### Results for sheets that contain tungsten: effective hole mass and band gap

For 13 sheets that contain tungsten, effective hole mass and band gap were calculated with PBE+D3(BJ) using GPAW 26.7.0. The results are given below.

```json
[
  {"crystal": "Cu2WS4", "form": "2 layers", "hole mass (mₑ)": 0.76, "band gap (eV)": 1.518},
  {"crystal": "W3SeS5", "form": "single layer", "hole mass (mₑ)": 0.43, "band gap (eV)": 1.885},
  {"crystal": "W2MoTeS5", "form": "2 layers", "hole mass (mₑ)": 1.36, "band gap (eV)": 1.022},
  {"crystal": "WMoSe3S", "form": "single layer", "hole mass (mₑ)": 0.55, "band gap (eV)": 1.523},
  {"crystal": "WMo2Se3S3", "form": "single layer", "hole mass (mₑ)": 0.58, "band gap (eV)": 1.647},
  {"crystal": "W2SeS3", "form": "single layer", "hole mass (mₑ)": 0.44, "band gap (eV)": 1.821},
  {"crystal": "WMoO4", "form": "single layer", "hole mass (mₑ)": 0.76, "band gap (eV)": 1.157},
  {"crystal": "W3MoS8", "form": "2 layers", "hole mass (mₑ)": 0.92, "band gap (eV)": 1.257},
  {"crystal": "WMoS4", "form": "single layer", "hole mass (mₑ)": 0.50, "band gap (eV)": 1.780},
  {"crystal": "WMo2Se4S2", "form": "2 layers", "hole mass (mₑ)": 1.18, "band gap (eV)": 1.184},
  {"crystal": "W2Se3S", "form": "single layer", "hole mass (mₑ)": 0.45, "band gap (eV)": 1.665},
  {"crystal": "W2MoSe2S4", "form": "single layer", "hole mass (mₑ)": 0.52, "band gap (eV)": 1.734},
  {"crystal": "WS2", "form": "3 layers", "hole mass (mₑ)": 0.69, "band gap (eV)": 1.134}
]
```

A larger band gap is mostly accompanied by a smaller effective hole mass. The tendency does not hold for W3MoS8 compared with WS2. Although the band gap of W3MoS8 is larger (1.257 eV against 1.134 eV), its effective hole mass, 0.92 mₑ, is larger than the 0.69 mₑ of WS2.